## Crystals of space group Pm that contain tin: mean nearest-neighbour distance, formation energy and density

Each row gives one of 12 crystals of space group Pm that contain tin. The columns hold the mean nearest-neighbour distance, formation energy and density, as calculated with PBEsol in CP2K.

| crystal | mean nearest-neighbour distance (Å) | formation energy (eV/atom) | density (g/cm³) |
|---|---|---|---|
| ZrSiGe4Sn2 | 2.5593 | 0.217 | 4.899 |
| SiSn | 2.5265 | 0.193 | 4.395 |
| Si2Sn | 2.4543 | 0.159 | 3.857 |
| Si2GeSn | 2.4503 | 0.107 | 4.153 |
| Si4Ge3Sn | 2.4228 | 0.082 | 3.993 |
| Hf2GeSn3N8 | 1.9903 | -0.409 | 6.658 |
| Si5GeSn2C4 | 1.9882 | 0.635 | 4.549 |
| Hf2GeSnO8 | 1.9713 | -2.538 | 8.384 |
| ZrSiGeSnO8 | 1.9159 | -2.227 | 5.609 |
| HfSiGeSn3N8 | 1.9133 | -0.289 | 5.877 |
| Si2GeSnO8 | 1.8436 | -2.062 | 5.476 |
| HfSi3GeSnN8 | 1.8017 | -0.747 | 5.240 |

The density is highest for Hf2GeSnO8, with 8.384 g/cm³. It is lowest for Si2Sn, with 3.857 g/cm³. In this table, the density tends to be lower where the formation energy is higher. ZrSiGe4Sn2 and Si4Ge3Sn do not fit the tendency. The formation energy is 0.217 eV/atom for ZrSiGe4Sn2 and 0.082 eV/atom for Si4Ge3Sn. The density is 4.899 g/cm³ for ZrSiGe4Sn2 and 3.993 g/cm³ for Si4Ge3Sn, so the density of ZrSiGe4Sn2 is higher. Split the table into the 4 crystals that contain hafnium and the rest. The mean density is 6.540 g/cm³ for the first group and 4.616 g/cm³ for the second.